Calculated distance to the site's neighbours and change in volume per atom of point defects in crystals that contain indium

Collected here are the distance to the site's neighbours and change in volume per atom of 11 point defects in crystals that contain indium. None of the values is taken from experiment, since each was obtained in a PET-OMat-S calculation with UPET 0.3.1.

\begin{tabular}{lrrrr}
\hline
crystal & crystal structure & defect & mean distance to neighbours (Å) & change in volume (\%) \\
\hline
InBP2 & R3m & Hg-doped, cell of 28 atoms & 2.5104 & -1.6 \\
In4SbAs3 & R3m & 25\% Cd & 2.8086 & -1.5 \\
In3As2N & P3m1 & 12.5\% S & 2.6438 & -0.7 \\
Sc2Al2InN5 & R-3m & 16.7\% Mg & 2.2330 & -0.6 \\
GaInTe2 & I4/mcm & Ge-doped, cell of 32 atoms & 2.7130 & 0.1 \\
GaInP2 & R3m & Sn-doped, −1\% biaxial strain in the (0001) plane, cell of 32 atoms & 2.5309 & 0.1 \\
Al3InO6 & Cm & 5.56\% N & 2.0725 & 1.0 \\
Al2GaInO6 & Cm & Co-doped, cell of 30 atoms & 2.0785 & 1.2 \\
GaInS3 & Cm & 16.7\% Cd & 2.6923 & 1.4 \\
In2AsN & R3m & 25\% Cd, −2\% biaxial strain in the (0001) plane & 2.2923 & 1.6 \\
In2AsP & P2\_13 & 12.5\% Te & 2.9707 & 2.7 \\
\hline
\end{tabular}

At the upper end of the distance to the site's neighbours values stands In2AsP with 12.5% Te with 2.9707 Å, and at the lower end stands Al3InO6 with 5.56% N with 2.0725 Å. No evident connection between the distance to the site's neighbours and the change in volume per atom can be read from the table. Splitting the table into the 3 crystals that contain aluminium and the rest, we obtain mean distance to the site's neighbours values of 2.1280 Å and 2.6452 Å, respectively.